Band gaps of crystals that contain aluminium

This table lists the band gaps of 7 crystals that contain aluminium, which I calculated with PBEsol in SIESTA 5.4.2. Before these calculations, the crystal structures were relaxed with r2SCAN. Note on the mean atomic mass: it is derived from the formula, not from the calculations.

\begin{tabular}{lrr}
\hline
crystal & band gap (eV) & mean atomic mass (u) \\
\hline
ScAlO3 (R32) & 4.28 & 24 \\
Al2O3 (C2/m) & 4.61 & 20 \\
Ga3AlN4 (P3m1) & 2.35 & 37 \\
Ti3AlC2 (P6\_3/mmc) & 0.00 & 32 \\
CaAlBiO (P6\_3mc) & 0.74 & 73 \\
AlMoN2 (P-3m1) & 0.00 & 38 \\
KAlF4 (I-4m2) & 6.52 & 24 \\
\hline
\end{tabular}

I see a tendency for crystals with a higher mean atomic mass to have a smaller band gap, with some exceptions. CaAlBiO has a higher mean atomic mass than Ti3AlC2 (73 u against 32 u), yet its band gap is larger (0.74 eV against 0.00 eV).